We look at 10 crystals of space group P4/mmm. Their degree of spin polarisation near the Fermi level, net spin moment per atom, Fermi velocity and formation energy were calculated with PBE. The code was Quantum ESPRESSO 7.5.

```
crystal  degree of spin polarisation (%)  net moment per atom (μB)  mean Fermi velocity (×10⁵ m/s)  formation energy (eV/atom)
MnCrSe2                             38.1                      2.15                             5.5                     -0.3178
SrFeO2                              70.1                      0.80                             3.2                     -1.9388
MnSn                                29.2                      1.70                             4.9                      0.2518
ZnFeO2                              55.3                      0.80                             4.0                     -0.8596
CoNi2Pd                             66.3                      0.85                             3.1                      0.0195
BeFeNi2                             21.4                      0.81                             4.3                     -0.2482
MnCrTe2                             28.1                      2.16                             5.8                     -0.0163
MnZn2Cu                             33.7                      0.69                             5.3                     -0.0213
ZrTiCu2                              5.3                      0.23                             2.3                     -0.0973
NiAgPt2                             30.1                      0.27                             3.5                      0.0714
```

The net spin moment per atom ranges from 0.23 μB for ZrTiCu2 to 2.16 μB for MnCrTe2. There is a tendency here. A higher Fermi velocity mostly means a larger net spin moment per atom. The tendency does not hold for MnZn2Cu and CoNi2Pd. The Fermi velocity is 5.3 ×10⁵ m/s for MnZn2Cu and 3.1 ×10⁵ m/s for CoNi2Pd. The net spin moment per atom is 0.69 μB for MnZn2Cu and 0.85 μB for CoNi2Pd, so smaller for MnZn2Cu. Consider the 4 crystals that contain manganese. On average their net spin moment per atom is 1.68 μB. The remaining crystals average 0.63 μB.